# Progress table: formation energy, elastic constant C44 and elastic constant C12 of crystals of two elements

Below are the formation energy, elastic constant C44 and elastic constant C12 for 6 crystals of two elements. I obtained every value from r2SCAN+SOC calculations run in the unnamed plane-wave code.

| crystal | structure | formation energy (eV/atom) | C44 (GPa) | C12 (GPa) |
|---|---|---|---|---|
| TaIr3 | Cu3Au type | -0.7405 | 271.63 | 234.97 |
| ZrZn2 | cubic Laves | -0.3259 | 59.09 | 73.39 |
| NbZn2 | cubic Laves | -0.2290 | 92.66 | 87.72 |
| Al2Mo | P6/mmm | -0.1741 | 66.05 | 136.46 |
| InAs | rock salt | -0.1593 | 22.87 | 34.38 |
| TaZn2 | cubic Laves | -0.1515 | 104.87 | 95.19 |

On the whole, a higher elastic constant C12 is mostly found in the crystals whose elastic constant C44 is higher. The trend fails for NbZn2 and Al2Mo. NbZn2 leads in elastic constant C44, 92.66 GPa to 66.05 GPa, and yet its elastic constant C12 of 87.72 GPa is lower than the 136.46 GPa of Al2Mo. Of the crystals in the table, TaIr3 has the highest elastic constant C12 (234.97 GPa) and InAs the lowest elastic constant C12 (34.38 GPa).